Unnamed-code calculations with PBEsol gave the band gap and volume per atom of the 11 crystals that contain chlorine in the table.

```
crystal               band gap (eV)  volume per atom (Å³)
Li2TaNbN2Cl2 (P-6m2)            0.0                 13.12
Na2ClF (P4/mmm)                 5.2                 17.96
LiAgCl2 (R-3m)                  2.4                 18.48
CsNiCl3 (P6_3/mmc)              1.0                 25.53
Rb3W2Cl9 (P6_3/mmc)             1.2                 26.80
Cs2AuAsCl6 (P4/mmm)             0.0                 27.62
CaHgCl3 (R3c)                   0.0                 27.64
AlCl2 (Pnna)                    3.2                 27.82
K2TeCl6 (Fm-3m)                 2.4                 28.55
CsRbBrCl (P4mm)                 4.4                 33.72
CsPbCl3 (R3m)                   1.8                 35.46
```

A plot of band gap against volume per atom for these crystals would show scatter rather than a trend. For CaHgCl3, the volume per atom is 27.64 Å³ and the band gap is 0.0 eV. For AlCl2, they are 27.82 Å³ and 3.2 eV. The volumes per atom nearly agree, while the band gaps do not.